**Table of net spin moment per atom and band gap for crystals of space group C2/c**

The 6 crystals of space group C2/c below are listed with their net spin moment per atom and band gap, computed by r2SCAN in VASP. Before the calculations reported here, each structure was relaxed using PBE. Unlike the other columns, the mean atomic mass requires no calculation beyond the formula.

```
crystal    net moment per atom (μB)  band gap (eV)  mean atomic mass (u)
RbFeTe2                        0.00          0.745                  99.1
KFeSe2                         0.75          0.000                  63.2
Co4B3                          0.54          0.000                  38.3
Fe4B3                          1.19          0.000                  36.5
CdNiSi2O6                      0.20          2.680                  32.3
CaNiSi2O6                      0.20          3.145                  25.1
```

A larger net spin moment per atom mostly goes with a smaller band gap in these crystals. A deviation: CaNiSi2O6 has net spin moment per atom 0.20 μB and band gap 3.145 eV, while RbFeTe2 has net spin moment per atom 0.00 μB and band gap 0.745 eV. Although the net spin moment per atom of CaNiSi2O6 is larger, its band gap is larger. Mean band gap: 0.248 eV for the 3 crystals that contain iron, 1.942 eV for the rest.